# Maximum shift of a host atom, outward shift of the neighbours and defect formation energy in point defects in crystals that contain aluminium, calculated values

Calculated data: maximum shift of a host atom, outward shift of the neighbours and defect formation energy of 11 point defects in crystals that contain aluminium. Method: SevenNet-l3i5+D3(BJ). Program: SevenNet 0.13.0.

```
crystal     crystal structure                                                                      defect  max. shift of a host atom (Å)  mean outward shift of neighbours (Å)  defect formation energy (eV)
Al2Ga5InN8              I-4m2                                  Ga vacancy (site 1 of 2), cell of 31 atoms                           0.21                                  0.15                          7.60
Sc2AlInN4                R-3m                                                Sc vacancy, cell of 31 atoms                           0.17                                  0.11                          7.25
Al2InN3                    Cm                                  In vacancy (site 2 of 2), cell of 35 atoms                           0.26                                  0.09                          6.40
Al2AsPO8                 P222                           As-on-Al antisite (site 2 of 2), cell of 24 atoms                           0.24                                  0.21                          6.01
NbAlPb2O6              P4/mmm                         O vacancy (next to 1 Al and 1 Nb), cell of 29 atoms                           0.18                                  0.13                          4.66
LiAlO2                   R-3m                                                Li vacancy, cell of 63 atoms                           0.08                                  0.04                          4.52
Al6GaInN8                  Pm                                   N vacancy (site 4 of 8), cell of 31 atoms                           0.59                                 -0.07                          4.36
AlHO2                  Cmc2_1        H vacancy, +0.8% biaxial strain in the (010) plane, cell of 31 atoms                           0.56                                  0.08                          2.71
AlInAs2                 P-4m2  As-on-Al antisite, +2% biaxial strain in the (001) plane, cell of 32 atoms                           0.06                                  0.06                          1.57
AlGa7As8                   Pm                           As-on-Ga antisite (site 5 of 5), cell of 32 atoms                           0.07                                  0.06                          1.04
AlGaIn2N4                P3m1                                         Al-on-Ga antisite, cell of 32 atoms                           0.06                                 -0.05                         -1.65
```

A larger outward shift of the neighbours mostly goes with a higher defect formation energy in this table. The As-on-Ga antisite in AlGa7As8 goes against this: its outward shift of the neighbours is larger than that of the N vacancy in Al6GaInN8 (0.06 Å against -0.07 Å), yet its defect formation energy is lower (1.04 eV against 4.36 eV). For defect formation energy, the top value is 7.60 eV, for the Ga vacancy in Al2Ga5InN8. The bottom value is -1.65 eV, for the Al-on-Ga antisite in AlGaIn2N4. All defects are neutral. Energies refer to exchange of atoms with the pure elements.